Calculated density of states near the Fermi level and work function of films that contain rhodium

The following table gives density of states near the Fermi level and work function for 14 films that contain rhodium. The values were obtained with r2SCAN, as implemented in the unnamed code. All calculations start from structures relaxed with PBEsol.

```
crystal           crystal structure                     film  DOS within 0.2 eV of the Fermi level (states/eV per atom)  work function (eV)
Rh7Si2Pb5(10-10)                  –  11 Å, Si at the surface                                                      0.520               4.226
CoNiRh2(001)                      –   8 Å, Ni at the surface                                                      1.099               4.676
Rh4Ru(311)                        –  11 Å, Ru at the surface                                                      1.466               4.692
PtRh4(311)                        –  11 Å, Pt at the surface                                                      1.295               5.353
NiRhAs(100)                  P4/nmm                    7.1 Å                                                      0.564               4.835
Co2Rh(10-10)                  P-3m1                    8.9 Å                                                      0.914               4.782
MnCoRhSi(110)                     –   8 Å, Rh at the surface                                                      0.413               4.557
RhIr3(010)                     C2/m                    8.1 Å                                                      1.225               4.822
CoRh(001)                         –   8 Å, Co at the surface                                                      1.091               4.646
AlFe2Rh(110)                      –   8 Å, Rh at the surface                                                      0.633               4.564
BaSrRh4Ge4(010)                C2/m                    8.4 Å                                                      0.507               3.879
RhPb(10-10)                       –  11 Å, Pb at the surface                                                      0.554               4.101
Rh7Ge2Pb5(10-10)                  –  11 Å, Ge at the surface                                                      0.529               4.154
Rh2Sn(010)                     Pnma                    6.3 Å                                                      0.924               4.602
```

Crystals with a larger work function mostly have a higher density of states near the Fermi level as well. NiRhAs(100) does not follow this tendency: its work function is larger than that of CoNiRh2(001) (4.835 eV compared with 4.676 eV), yet its density of states near the Fermi level is lower (0.564 states/eV per atom compared with 1.099 states/eV per atom). MnCoRhSi(110) is also an exception: its work function is larger than that of RhPb(10-10) (4.557 eV against 4.101 eV), yet its density of states near the Fermi level is lower (0.413 states/eV per atom against 0.554 states/eV per atom). A mean work function of 4.160 eV is found for the 3 crystals that contain lead, against 4.673 eV for the remaining ones. The work function hardly distinguishes MnCoRhSi(110) from Rh2Sn(010), at 4.557 eV and 4.602 eV. The density of states near the Fermi level, at 0.413 states/eV per atom and 0.924 states/eV per atom, does. PtRh4(311) shows the largest work function in the table, 5.353 eV, while BaSrRh4Ge4(010) shows the smallest, 3.879 eV.